### Crystals of space group Pnma and their band gap and effective hole mass

Listed here are 7 crystals of space group Pnma together with their band gap and effective hole mass, each value having been calculated at the LDA level in SIESTA. The underlying structures are those obtained from an earlier relaxation with PBEsol.

<table>
<tr><th>crystal</th><th>band gap (eV)</th><th>hole mass (mₑ)</th></tr>
<tr><td>LiInTe</td><td>0.553</td><td>0.327</td></tr>
<tr><td>NaLiTe</td><td>2.249</td><td>0.442</td></tr>
<tr><td>PbF2</td><td>4.156</td><td>1.661</td></tr>
<tr><td>BaCO3</td><td>4.351</td><td>3.402</td></tr>
<tr><td>BaF2</td><td>6.883</td><td>2.304</td></tr>
<tr><td>SrF2</td><td>6.995</td><td>2.086</td></tr>
<tr><td>CaF2</td><td>7.561</td><td>2.132</td></tr>
</table>

Of all the entries, CaF2 shows the largest band gap (7.561 eV) and LiInTe the smallest (0.553 eV). A larger effective hole mass is usually accompanied by a larger band gap in this table. Not every crystal fits. BaCO3 has a larger effective hole mass than SrF2 (3.402 mₑ against 2.086 mₑ), but a smaller band gap (4.351 eV against 6.995 eV). The sequence CaF2 7.561 eV, SrF2 6.995 eV, BaF2 6.883 eV shows the band gap shrinking with each step down the group.